For 19 films with (001) faces I calculated the work function and density of states near the Fermi level with LDA, using GPAW, and collected the results below. Before these calculations, the structures had been relaxed with PBE.

```
crystal,crystal structure,film,work function (eV),DOS within 0.2 eV of the Fermi level (states/eV per atom)
NaIn(001),Fd-3m,9.3 Å,3.19,0.54
WSi2(001),I4/mmm,15.7 Å,4.68,0.39
Ti2V3O10(001),–,"7 Å, Ti at the surface",4.25,0.48
Pt(001),fcc,9.9 Å,6.08,1.88
CdSb4(001),P2_1/c,13.6 Å,4.72,0.14
PtSn4(001),Ccce,6.5 Å,4.33,0.52
VC(001),rock salt,18.8 Å,4.63,0.57
AlNi(001),–,"10 Å, Al at the surface",3.99,0.58
MoGe2(001),–,"12 Å, Ge at the surface",4.67,0.67
Ti2PtRu2Si(001),–,"7 Å, Pt at the surface",4.63,0.70
Ag(001),fcc,8.3 Å,4.60,0.28
TaNb2C3(001),I4/mmm,6.7 Å,3.87,0.40
HfVGe(001),I4/mmm,21.6 Å,3.48,0.65
ScP(001),rock salt,10.6 Å,4.65,0.14
Zr2HfN3(001),I4/mmm,20.6 Å,2.52,0.35
MnTe2(001),Pa-3,12.8 Å,4.91,0.60
Ti3Al2Ga(001),P2/m,20.8 Å,4.57,1.04
VB(001),Cmcm,8.9 Å,4.31,0.47
ScAg2(001),I4/mmm,9.0 Å,4.77,0.96
```

Sorting by work function tells little about density of states near the Fermi level. The two look unrelated in this set. The largest work function belongs to Pt(001) (6.08 eV), the smallest to Zr2HfN3(001) (2.52 eV).